# Crystals that contain aluminium: elastic constant C44 and Young's modulus

For 10 crystals that contain aluminium I computed the elastic constant C44 and Young's modulus with SevenNet-0 in SevenNet 0.13.0, and the results are collected in the table below.

| crystal | structure | C44 (GPa) | Young's modulus (GPa) |
|---|---|---|---|
| Al2GaBSb4 | P3m1 | 11.5 | 38.98 |
| AlInSbAs | P3m1 | 16.4 | 45.97 |
| VMnZnAl9 | P-6m2 | 9.1 | 51.34 |
| AlGa2P3 | I-4m2 | 34.5 | 75.87 |
| ScAl2 | cubic Laves | 31.8 | 86.37 |
| BaAlBO3F2 | P-62c | 31.6 | 88.21 |
| Mn6AlGaC2 | P4/mmm | 21.0 | 109.72 |
| Al3AsN2 | P3m1 | 30.3 | 112.54 |
| Al2RhIr | P4/mmm | 53.9 | 114.94 |
| AlIn2N3 | P6_3mc | 49.5 | 158.69 |

There is a general tendency for the elastic constant C44 to be higher where the Young's modulus is higher, with some exceptions. One pair that goes against the trend is Mn6AlGaC2 and AlGa2P3. The Young's modulus is 109.72 GPa for Mn6AlGaC2 and 75.87 GPa for AlGa2P3, while the elastic constant C44 is 21.0 GPa and 34.5 GPa, so the elastic constant C44 of Mn6AlGaC2 is lower despite its higher Young's modulus. Al3AsN2 versus ScAl2 breaks the pattern too. Although Al3AsN2 is the one with the higher Young's modulus (112.54 GPa, where ScAl2 has 86.37 GPa), its elastic constant C44 is lower, with 30.3 GPa for Al3AsN2 compared with 31.8 GPa for ScAl2. Of all the entries, AlIn2N3 shows the highest Young's modulus (158.69 GPa) and Al2GaBSb4 the lowest (38.98 GPa).